Table of maximum atomic spin moment and gap between filled and empty levels for point defects in crystals that contain oxygen

For each of 16 point defects in crystals that contain oxygen, the table gives the maximum atomic spin moment and gap between filled and empty levels as calculated with HSE06@PBE in GPAW. Crystal structures were relaxed beforehand with PBEsol.

```
crystal    crystal structure                                                               defect  max. spin moment of an atom (μB)  gap between filled and empty levels (eV)
HfWO5                 Pmc2_1                                                                10% P                               0.3                                       2.0
SiO2                      P1                                     H interstitial, cell of 25 atoms                               0.3                                       6.6
HfSnO4                    Cm                           Sn vacancy (site 2 of 2), cell of 35 atoms                               0.4                                       1.1
ZrSO                   P2_13                                            N-doped, cell of 24 atoms                               0.2                                       1.3
KNbO3                   Amm2  Nb vacancy, −1% biaxial strain in the (100) plane, cell of 29 atoms                               0.2                                       2.7
GeO2                  P3_221                                         Ge vacancy, cell of 26 atoms                               0.6                                       2.1
CO2                     Ima2                                                              4.17% P                               0.4                                       2.9
Zr2WMoO10                 Cm                                                                 5% N                               0.2                                       1.8
SiGeO4                  P2_1                                         Si vacancy, cell of 23 atoms                               0.6                                       2.4
HfSiO4                 F-43m                                         Si vacancy, cell of 23 atoms                               0.7                                       1.3
Si3GeO8                   C2                                     F interstitial, cell of 25 atoms                               0.2                                       0.9
Li3TaO4               Pmn2_1                                    Ta interstitial, cell of 33 atoms                               0.4                                       1.0
GeSn3O8                 Pmmm                                            N-doped, cell of 24 atoms                               0.3                                       2.4
HfO2                  Pca2_1                                                              12.5% N                               0.3                                       2.2
MgCO3                   R-3c                                            H-doped, cell of 30 atoms                               0.2                                       2.2
Si2CO6                    C2                                                               25% Sb                               0.2                                       1.5
```

Of the crystals listed, the H interstitial in SiO2 has the largest gap between filled and empty levels (6.6 eV) and the F interstitial in Si3GeO8 the smallest (0.9 eV). Sorting by gap between filled and empty levels does not bring the values of maximum atomic spin moment into any recognizable order.